**Density and mean nearest-neighbour distance of crystals of three elements**

This table gives calculated density and mean nearest-neighbour distance of 6 crystals of three elements. The calculations were done with PET-MAD-S 1.6 in UPET 0.3.1. Mean atomic mass follows from the formula alone and is not a result of the calculations.

```
crystal           mean atomic mass (u)  density (g/cm³)  mean nearest-neighbour distance (Å)
V6GaSi (Pm-3)                    50.43              6.4                               2.3807
MgGaAu (I-4m2)                   97.00              7.7                               2.6151
Pb4TeSe3 (Pm-3m)                149.16              8.0                               3.1443
W3Mo2Si10 (Fmmm)                 68.28              8.5                               2.5832
ZrHf3Re8 (P3m1)                 176.36             17.1                               2.7301
CoPtW2 (Pmm2)                   155.42             18.2                               2.6841
```

For most crystals, the higher the mean atomic mass, the larger the mean nearest-neighbour distance. ZrHf3Re8 and Pb4TeSe3 go against this. ZrHf3Re8 has the higher mean atomic mass (176.36 u against 149.16 u), yet its mean nearest-neighbour distance, 2.7301 Å, is smaller than that of Pb4TeSe3, 3.1443 Å. The largest mean nearest-neighbour distance belongs to Pb4TeSe3 with 3.1443 Å, the smallest mean nearest-neighbour distance to V6GaSi with 2.3807 Å.